Calculations with SevenNet-0 in SevenNet 0.13.0 give the formation energy, volume per atom and density for the 11 crystals of two elements in the table below. The mean atomic mass column is read off the formula of each crystal and was not calculated.

| crystal | mean atomic mass (u) | formation energy (eV/atom) | volume per atom (Å³) | density (g/cm³) |
|---|---|---|---|---|
| LiF (rock salt) | 13.0 | -2.91 | 8.54 | 2.5 |
| Nb2O5 (Cmmm) | 38.0 | -2.55 | 14.42 | 4.4 |
| GdB12 (Fm-3m) | 22.1 | -0.29 | 8.17 | 4.5 |
| CuSe (P4_2/mmc) | 71.3 | -0.05 | 21.71 | 5.5 |
| TiAs (P6_3/mmc) | 61.4 | -0.95 | 17.47 | 5.8 |
| GdP (rock salt) | 94.1 | -1.63 | 23.47 | 6.7 |
| TiIn (Imma) | 81.3 | -0.10 | 19.75 | 6.8 |
| BiAs (R3m) | 142.0 | -0.01 | 29.19 | 8.1 |
| Ni2Cu3 (P4/mmm) | 61.6 | 0.02 | 11.42 | 9.0 |
| CuAg3 (P6_3/mmc) | 96.8 | 0.07 | 16.55 | 9.7 |
| IrSi (P2_13) | 110.2 | -0.63 | 13.70 | 13.4 |

The formation energy ranges from -2.91 eV/atom for LiF up to 0.07 eV/atom for CuAg3. Crystals with a higher formation energy mostly have a higher density as well. One exception: GdB12 has a higher formation energy than GdP (-0.29 eV/atom against -1.63 eV/atom), while its density is lower (4.5 g/cm³ against 6.7 g/cm³). Splitting the table in two, we find a mean formation energy of 0.01 eV/atom for the 3 crystals that contain copper and of -1.13 eV/atom for the rest.